The table lists the distance to the site's neighbours and density of states near the Fermi level of 10 point defects in crystals that contain niobium, calculated with PBEsol in VASP.

```
crystal    crystal structure                      defect  mean distance to neighbours (Å)  DOS within 0.4 eV of the Fermi level (states/eV per atom)
Nb3Mo3C5N               P31m                    11.1% Bi                            2.449                                                      0.432
Ta4Nb2N3                C2/m                    8.33% Sb                            2.449                                                      0.402
Nb3CN2                 P-6m2  Sb-doped, cell of 24 atoms                            2.379                                                      0.386
NbN                  WC type                       25% S                            2.348                                                      0.265
Nb2W3C2N3               P3m1                    12.5% Hf                            2.305                                                      0.288
HfTaNbC3                Imm2                     6.67% N                            2.276                                                      0.285
ZrNbCN                   R3m                     14.3% B                            2.269                                                      0.320
ZrNb5CN5                P3m1                        5% O                            2.268                                                      0.271
Ta4NbC5                 R-3m                       20% B                            2.263                                                      0.318
TaNb3N4                P-6m2                     6.25% O                            2.225                                                      0.182
```

Nb3Mo3C5N with 11.1% Bi has the highest density of states near the Fermi level of all entries, 0.432 states/eV per atom, while TaNb3N4 with 6.25% O has the lowest density of states near the Fermi level, 0.182 states/eV per atom. For most pairs of crystals in the table, the one with the higher density of states near the Fermi level also has the larger distance to the site's neighbours.

An exception is Ta4NbC5 with 20% B: its density of states near the Fermi level is higher than that of NbN with 25% S (0.318 states/eV per atom against 0.265 states/eV per atom), yet its distance to the site's neighbours is smaller (2.263 Å against 2.348 Å). The same deviation occurs for ZrNbCN with 14.3% B relative to Nb2W3C2N3 with 12.5% Hf. The higher density of states near the Fermi level belongs to ZrNbCN with 14.3% B (0.320 states/eV per atom vs. 0.288 states/eV per atom), but its distance to the site's neighbours is smaller (2.269 Å vs. 2.305 Å).